## Computed ionisation energy, mean nearest-neighbour distance, minimum direct gap and surface energy for films with (010) faces

For this table we took 19 films with (010) faces and ran PBEsol calculations in GPAW to get their ionisation energy, mean nearest-neighbour distance, minimum direct gap and surface energy.

| crystal | crystal structure | film | ionisation energy (eV) | mean nearest-neighbour distance (Å) | minimum direct gap (eV) | surface energy (J/m²) |
|---|---|---|---|---|---|---|
| AlBN2(010) | Pmc2_1 | 20.1 Å | 5.287 | 1.657 | 2.127 | 2.9 |
| TaAlO4(010) | C2/c | 15.0 Å | 7.033 | 1.850 | 3.086 | 1.8 |
| Si6Ge3C(010) | Cm | 3.8 Å | 5.121 | 2.139 | 0.723 | 1.0 |
| Al5InP6(010) | Cm | 11.7 Å | 5.673 | 2.363 | 1.564 | 1.0 |
| Al2GaAs3(010) | Imm2 | 18.1 Å | 5.184 | 2.452 | 1.463 | 0.8 |
| Ga3InAs4(010) | Cm | 6.1 Å | 5.303 | 2.471 | 0.851 | 0.6 |
| In3SbAsP(010) | Cm | 8.7 Å | 4.898 | 2.591 | 0.986 | 0.5 |
| GaCuSeS(010) | Cc | 15.4 Å | 5.192 | 2.295 | 0.917 | 0.5 |
| GeSnTeSe(010) | R3m | 6.3 Å | 4.540 | 2.638 | 0.559 | 0.4 |
| GeSnTe2(010) | Cm | 6.4 Å | 4.527 | 2.753 | 0.511 | 0.4 |
| Ge5Te3S2(010) | Cm | 6.0 Å | 4.771 | 2.520 | 0.559 | 0.4 |
| Pb2O3(010) | Cmcm | 16.6 Å | 5.277 | 2.226 | 1.241 | 0.3 |
| BaCSNCl(010) | P2_1/m | 9.2 Å | 5.715 | 1.953 | 4.020 | 0.3 |
| Ag2GeS3(010) | Cmc2_1 | 10.4 Å | 5.574 | 2.290 | 0.960 | 0.3 |
| BeCd4Te3Se2(010) | Cm | 4.3 Å | 5.598 | 2.482 | 2.144 | 0.3 |
| Ca2Ge2Te3Se3(010) | Cm | 9.6 Å | 4.803 | 2.639 | 0.835 | 0.3 |
| Na2CdCl4(010) | Pbam | 17.7 Å | 7.159 | 2.635 | 3.885 | 0.2 |
| InI(010) | Cmcm | 6.2 Å | 4.651 | 3.181 | 1.956 | 0.1 |
| CsI3(010) | Pnma | 17.0 Å | 5.617 | 3.130 | 1.841 | 0.1 |

There was a rough trend: a larger minimum direct gap tended to come with a higher ionisation energy. Take InI(010) and Ga3InAs4(010). InI(010) had a larger minimum direct gap (1.956 eV vs. 0.851 eV) but a lower ionisation energy (4.651 eV vs. 5.303 eV), which went against the trend.